Crystals of space group Pm that contain germanium, density of states near the Fermi level and formation energy

This entry collects density of states near the Fermi level and formation energy of 10 crystals of space group Pm that contain germanium. We calculated everything with PBE, using Quantum ESPRESSO. Mean atomic mass comes straight from the formula, not from the calculations.

<table>
<tr><th>crystal</th><th>DOS within 0.2 eV of the Fermi level (states/eV per atom)</th><th>mean atomic mass (u)</th><th>formation energy (eV/atom)</th></tr>
<tr><td>GeSn4Pb3</td><td>0.22</td><td>146.13</td><td>0.15</td></tr>
<tr><td>Si3GeSn4</td><td>0.08</td><td>78.97</td><td>0.15</td></tr>
<tr><td>VNi3Si3Ge</td><td>0.51</td><td>47.99</td><td>-0.33</td></tr>
<tr><td>Ni4SiGe3</td><td>0.32</td><td>60.09</td><td>-0.34</td></tr>
<tr><td>Ni3PdSi2Ge2</td><td>0.34</td><td>60.49</td><td>-0.39</td></tr>
<tr><td>Co2Ni2Si3Ge</td><td>0.36</td><td>49.02</td><td>-0.43</td></tr>
<tr><td>Pd4SiGe3</td><td>0.31</td><td>83.96</td><td>-0.46</td></tr>
<tr><td>Hf2V2Si3Ge</td><td>0.57</td><td>76.97</td><td>-0.48</td></tr>
<tr><td>Pt4SiGe3</td><td>0.26</td><td>128.29</td><td>-0.51</td></tr>
<tr><td>NiPt3Si2Ge2</td><td>0.29</td><td>105.67</td><td>-0.51</td></tr>
</table>

The density of states near the Fermi level runs from 0.08 states/eV per atom for Si3GeSn4 up to 0.57 states/eV per atom for Hf2V2Si3Ge. There is a general tendency for a higher density of states near the Fermi level to come with a lower mean atomic mass.

Hf2V2Si3Ge and Ni4SiGe3 don't fit this. The density of states near the Fermi level of Hf2V2Si3Ge is higher (0.57 states/eV per atom vs. 0.32 states/eV per atom), but its mean atomic mass of 76.97 u is higher than the 60.09 u of Ni4SiGe3. Likewise for Pt4SiGe3 and Si3GeSn4: with 0.26 states/eV per atom against 0.08 states/eV per atom, Pt4SiGe3 has the higher density of states near the Fermi level, yet Pt4SiGe3 is the one whose mean atomic mass is higher (128.29 u vs. 78.97 u). Swapping one element for the next one down its group lowers the density of states near the Fermi level each time: Ni4SiGe3 0.32 states/eV per atom, Pd4SiGe3 0.31 states/eV per atom, Pt4SiGe3 0.26 states/eV per atom.

Keep in mind that these calculations say nothing about whether every crystal here can actually be made. Some exist only on paper.